The table below lists the formation energy and volume per atom of 11 crystals that contain tellurium. All values were calculated with PET-OMAD-S in UPET.

```
crystal             formation energy (eV/atom)  volume per atom (Å³)
BeTe (rock salt)                         0.078                18.625
NaScTeS (R3m)                           -1.444                23.504
Zn4TeSe3 (P-43m)                        -0.589                23.744
PtPbTeSe (R3m)                          -0.244                24.228
NbGaTe2 (P-3m1)                         -0.200                24.229
B2Te5 (I4/m)                             0.236                25.446
Zn2CdTeSe2 (P3m1)                       -0.533                26.103
CdCu2SiTe4 (I-42m)                      -0.120                27.466
Cu2SnPbTe4 (I-4)                        -0.048                32.032
Pb8Te7Se (Fmm2)                         -0.353                33.281
Pb4Te3Se (R3m)                          -0.187                41.585
```

The formation energy and the volume per atom appear to vary independently of each other within this set. The formation energy ranges from -1.444 eV/atom for NaScTeS to 0.236 eV/atom for B2Te5.